The table below gives the band gaps of 15 crystals of space group Cmmm that contain oxygen, calculated with PBE in CP2K. The crystal structures had been relaxed beforehand with PBEsol. The column for mean atomic mass requires no calculation, since it follows from the formula.

```
crystal,mean atomic mass (u),band gap (eV)
V2O5,26.0,0.000
Si3SnO8,27.6,3.220
VGaO4,30.8,0.420
ZrGe3O8,36.4,1.758
Ge3SnO8,38.7,1.038
Cr3WO8,39.0,0.000
CrRhS2O2,41.8,0.000
SnSeO4,43.6,0.454
TiSnS2O2,43.8,0.342
ScTaO4,48.3,2.588
SnTeO4,51.7,0.642
HfGeO4,52.5,1.510
TaNbO4,56.3,0.000
Zr2HfPb3O9,75.1,2.426
Bi4TeSeO4,110.6,0.165
```

Across these crystals, the band gap and the mean atomic mass vary without any clear relation to each other. Please bear in mind that some of these crystals exist only on paper, and calculations of this kind cannot show whether all of them can be made.